Results for crystals of space group Pm: band gap and volume per atom

Below are the calculated band gap and volume per atom of 8 crystals of space group Pm. The calculations used PBE as implemented in the unnamed plane-wave code. The mean atomic mass depends only on the formula of a crystal and is therefore not part of the calculated results.

| crystal | mean atomic mass (u) | band gap (eV) | volume per atom (Å³) |
|---|---|---|---|
| BaBe5H10 | 12.0 | 0.78 | 9.1 |
| MgSiH2O4 | 14.8 | 4.76 | 7.5 |
| Al3TlP4 | 51.2 | 0.82 | 22.5 |
| GaAl3As4 | 56.3 | 1.06 | 23.6 |
| Al10Ni4Pd4PtRu | 61.3 | 0.00 | 13.5 |
| Pd3PtB2 | 89.3 | 0.00 | 13.0 |
| In5Sb2As3 | 104.2 | 0.00 | 26.2 |
| HgTe | 164.1 | 0.00 | 30.3 |

In most pairs of crystals, the one with the higher mean atomic mass has the smaller band gap. The comparison of GaAl3As4 with BaBe5H10 runs against the tendency: the mean atomic mass of GaAl3As4 is higher (56.3 u against 12.0 u), whereas its band gap is larger (1.06 eV against 0.78 eV).